## Table of formation energy and maximum atomic spin moment for crystals of space group C2/m that contain oxygen

Below are the formation energy and maximum atomic spin moment of 12 crystals of space group C2/m that contain oxygen. The values come from PBE+U calculations done in VASP, not from measurement.

```
crystal	formation energy (eV/atom)	max. spin moment of an atom (μB)
Lu2NiSi4O12	-3.31	1.82
Sr2HfCrO6	-3.21	2.06
SrV4Mn3O12	-2.45	4.54
Li3V2SbO6	-2.20	2.63
V4HgO10	-2.15	1.00
MnSn9O20	-2.05	3.18
Li4In3CoO8	-1.95	0.00
RbK2CrO3	-1.73	2.82
Mn3CdFe4O12	-1.70	4.22
Fe2CoBi3O9	-1.58	4.21
Li3CoNi4O8	-1.51	1.71
K3NiO3	-1.37	1.99
```

The largest maximum atomic spin moment belongs to SrV4Mn3O12, at 4.54 μB. The smallest belongs to Li4In3CoO8, at 0.00 μB. In this table, the formation energy and the maximum atomic spin moment show no clear relation. Splitting the table helps here: 3 crystals contain manganese, with a mean maximum atomic spin moment of 3.98 μB, while the other crystals average 2.03 μB.